What follows are the calculated degree of spin polarisation near the Fermi level, net spin moment per atom and density of states near the Fermi level of 12 crystals that contain nickel. The method was PBE, and the program was FLEUR. These calculations start from structures relaxed with PBEsol. The mean atomic mass needs no simulation. Each formula determines it.

```
crystal             degree of spin polarisation (%)  net moment per atom (μB)  mean atomic mass (u)  DOS within 0.2 eV of the Fermi level (states/eV per atom)
FeNiIr2 (P-6m2)                                35.2                     0.349                124.74                                                       1.09
FeNiPt (P3m1)                                  57.7                     1.246                103.21                                                       0.86
NiPd3 (P6_3/mmc)                               67.3                     0.476                 94.49                                                       1.86
Co4NiCu2Pt (P2/m)                              68.5                     0.945                 77.07                                                       1.14
MnFeNi3Pd3 (P4mm)                              38.0                     1.192                 75.77                                                       0.68
MnCoNi5Pt (Pmmm)                               31.4                     0.974                 75.30                                                       1.28
MnFeNi5Pt (Pmm2)                               25.8                     1.210                 74.92                                                       0.76
MnFeNi5Ir (Pmm2)                                6.4                     1.082                 74.56                                                       1.05
Fe2CoNi3Pd2 (C2/m)                             60.7                     1.253                 69.94                                                       0.71
MnCoNi5Pd (Pmm2)                               35.0                     1.005                 64.22                                                       1.31
Co5Ni4Pd (P3m1)                                67.7                     1.141                 63.59                                                       1.01
NiCu (P4/mmm)                                  58.7                     0.240                 61.12                                                       0.93
```

There is no clear link between the degree of spin polarisation near the Fermi level and the net spin moment per atom in these crystals. NiPd3 and Co5Ni4Pd have nearly the same degree of spin polarisation near the Fermi level, 67.3 % and 67.7 %. Their net spin moment per atom differs clearly, 0.476 μB against 1.141 μB. The degree of spin polarisation near the Fermi level spans a range from 6.4 % for MnFeNi5Ir to 68.5 % for Co4NiCu2Pt. The 5 crystals that contain manganese have a mean degree of spin polarisation near the Fermi level of 27.3 %. The others average 59.4 %.